Listed below are 12 crystals that contain aluminium together with their volumes per atom, as calculated in VASP 6.6.1 at the PBE level. The mean atomic mass is simply read off from the formula of each crystal, not obtained from the calculations.

```
crystal          structure  mean atomic mass (u)  volume per atom (Å³)
Al2SiO5               Cmcm                    20                   9.5
Al2GaP3O12              C2                    23                  13.7
ScAlGa2O6              R-3                    31                  10.2
LiZnAl4Fe2Ni4           Pm                    44                  11.9
TiAl2Ag               P3m1                    52                  16.8
CaAl2SiPb             P3m1                    66                  24.5
Al3Pt           Cu3Au type                    69                  15.2
AlBiTeO2              I4mm                    79                  19.8
Al3In3Bi2SbAs3          Cm                    99                  30.7
AlPtMo6               Pm-3                   100                  15.5
Tb6Y4Al3Co        P6_3/mmc                   104                  27.0
Ba3Hf3Al2As2         P-4m2                   115                  36.6
```

There is a tendency, rather than a strict rule, for a larger volume per atom to accompany a higher mean atomic mass. Compare CaAl2SiPb with AlPtMo6. The volume per atom is 24.5 Å³ for CaAl2SiPb and 15.5 Å³ for AlPtMo6, so CaAl2SiPb has the larger volume per atom, but its mean atomic mass is lower: 66 u against 100 u.

With PBE, volumes tend to come out slightly too large, which makes densities slightly too low.